# Effective electron mass and mean nearest-neighbour distance of single layers

Listed below are 9 single layers with their effective electron mass and mean nearest-neighbour distance, as computed with GFN1-xTB in tblite 0.8.0.

```
crystal    electron mass (mₑ)  mean nearest-neighbour distance (Å)
ZrSe2                    0.89                                2.665
W3MoSe8                  0.58                                2.528
Mo3TeS5                  0.59                                2.482
Mo4TeSeS6                0.60                                2.479
MoS2                     0.53                                2.460
W3TeS5                   0.90                                2.447
WMo3S8                   0.52                                2.434
WMo2S6                   0.48                                2.428
W3SeS5                   0.41                                2.428
```

The effective electron mass ranges from 0.41 mₑ for W3SeS5 to 0.90 mₑ for W3TeS5. The table shows a tendency for the mean nearest-neighbour distance to rise with the effective electron mass. W3TeS5 and W3MoSe8 are one exception. W3TeS5 has the larger effective electron mass of the two, 0.90 mₑ compared with 0.58 mₑ, while its mean nearest-neighbour distance, 2.447 Å, is smaller than that of W3MoSe8, 2.528 Å. The mean effective electron mass is 0.55 mₑ for the 6 crystals that contain molybdenum and 0.73 mₑ for the rest.